# Volume per atom and density of crystals of space group P3m1 from calculation

Calculations with SIESTA at the WC level yielded the volume per atom and density reported below for 9 crystals of space group P3m1. The mean atomic mass requires no calculation, as it is fixed by the chemical formula.

```
crystal	volume per atom (Å³)	density (g/cm³)	mean atomic mass (u)
Ga3Sb2As	27.1	5.39	87.94
Zn3Hg3Te5Se	29.9	7.00	126.24
CdPbTeSe	35.0	6.23	131.55
Al2GaP2N	17.1	3.22	33.27
SiC	10.5	3.17	20.05
Cd8Se3S5	25.7	5.24	81.03
Ge5C	19.7	5.28	62.53
Ga3AsP2	21.3	4.49	57.67
MgZnSeS	23.1	3.61	50.18
```

In general, a higher density goes along with a higher mean atomic mass in this set. For Zn3Hg3Te5Se and CdPbTeSe the tendency does not hold. With 7.00 g/cm³, the density of Zn3Hg3Te5Se is higher than the 6.23 g/cm³ of CdPbTeSe, yet its mean atomic mass, 126.24 u, is lower than 131.55 u.

That CdPbTeSe is less dense than Zn3Hg3Te5Se even though its atoms are heavier is explained by the space they occupy, namely 35.0 Å³ per atom against 29.9 Å³ for Zn3Hg3Te5Se. Of all entries, Zn3Hg3Te5Se shows the highest density, 7.00 g/cm³, and SiC the lowest, 3.17 g/cm³.